# Minimum direct gap and mean nearest-neighbour distance in a set of crystals that contain molybdenum

Here are minimum direct gap and mean nearest-neighbour distance for 8 crystals that contain molybdenum. Every value was calculated with rVV10, using the unnamed code.

\begin{tabular}{lrr}
\hline
crystal & minimum direct gap (eV) & mean nearest-neighbour distance (Å) \\
\hline
MoO3 (Pnma) & 2.7 & 1.7773 \\
W2Mo3Se7S3 (Cm) & 1.4 & 2.5049 \\
MoO2 (R3m) & 1.3 & 2.0549 \\
MoSeS (Pnma) & 1.2 & 2.4777 \\
Mo4Se7S (Pm) & 1.1 & 2.5351 \\
W2Mo2Te5Se2S (Cm) & 0.9 & 2.6228 \\
MoSeS (P-6m2) & 0.7 & 2.5033 \\
WMoTe3S (P3m1) & 0.7 & 2.6640 \\
\hline
\end{tabular}

Crystals with a larger minimum direct gap mostly have a smaller mean nearest-neighbour distance, though not in every case. An exception shows up with W2Mo3Se7S3, whose minimum direct gap of 1.4 eV is larger than that of MoSeS (Pnma) (1.2 eV). Its mean nearest-neighbour distance, 2.5049 Å, is nonetheless larger than the 2.4777 Å of MoSeS (Pnma). Another case that goes against the trend is Mo4Se7S versus MoSeS (P-6m2). Mo4Se7S has the larger minimum direct gap (1.1 eV against 0.7 eV), yet its mean nearest-neighbour distance of 2.5351 Å is larger than the 2.5033 Å of MoSeS (P-6m2). For MoO3 the mean nearest-neighbour distance is 1.7773 Å, the smallest in the set, whereas WMoTe3S reaches 2.6640 Å, the largest. Calculations like these do not show whether all of these crystals can actually be made, and some exist only on paper.